## Worked example: defect formation energy, gap between filled and empty levels and outward shift of the neighbours of point defects in crystals that contain magnesium

Using VASP with PBEsol, defect formation energy, gap between filled and empty levels and outward shift of the neighbours were computed for 10 point defects in crystals that contain magnesium, and these values make up the table below.

| crystal | crystal structure | defect | defect formation energy (eV) | gap between filled and empty levels (eV) | mean outward shift of neighbours (Å) |
|---|---|---|---|---|---|
| Mg2ZnO3 | Pmmm | Mg-on-Zn antisite, cell of 48 atoms | −2.9 | 2.53 | −0.025 |
| MgZnO2 | P4/mmm | O vacancy (next to 4 Mg and 2 Zn), cell of 31 atoms | 5.7 | 1.49 | −0.025 |
| Mg4TeSe3 | P3m1 | Se vacancy (site 2 of 3), cell of 31 atoms | 3.9 | 1.32 | −0.233 |
| Mg2SiSnO6 | R3 | Si-on-Mg antisite (site 2 of 2), cell of 40 atoms | 4.7 | 1.24 | 0.074 |
| MgGa4CdO8 | F-43m | O vacancy (next to 3 Ga and 1 Mg), cell of 27 atoms | 5.5 | 0.91 | −0.017 |
| MgHgTeSe | P3m1 | Se vacancy, cell of 35 atoms | 2.3 | 0.49 | −0.096 |
| Mg2SiSnN4 | I-4 | Mg vacancy (site 2 of 2), cell of 31 atoms | 5.7 | 0.31 | 0.198 |
| MgGa2O4 | spinel | Mg vacancy, cell of 27 atoms | 9.0 | 0.12 | 0.119 |
| MgSc2O4 | spinel | Sc vacancy, cell of 27 atoms | 13.3 | 0.00 | 0.232 |
| KMgF3 | cubic perovskite | Mg vacancy, cell of 39 atoms | 12.9 | 0.00 | 0.084 |

Next, set defect formation energy against gap between filled and empty levels. On the whole, the crystals with a higher defect formation energy are those with a smaller gap between filled and empty levels. The O vacancy in MgZnO2 runs against this trend. Its defect formation energy is higher than that of the Se vacancy in MgHgTeSe (5.7 eV against 2.3 eV), yet its gap between filled and empty levels is larger (1.49 eV against 0.49 eV). Defect energies are given for neutral defects, with atoms exchanged with the pure elements.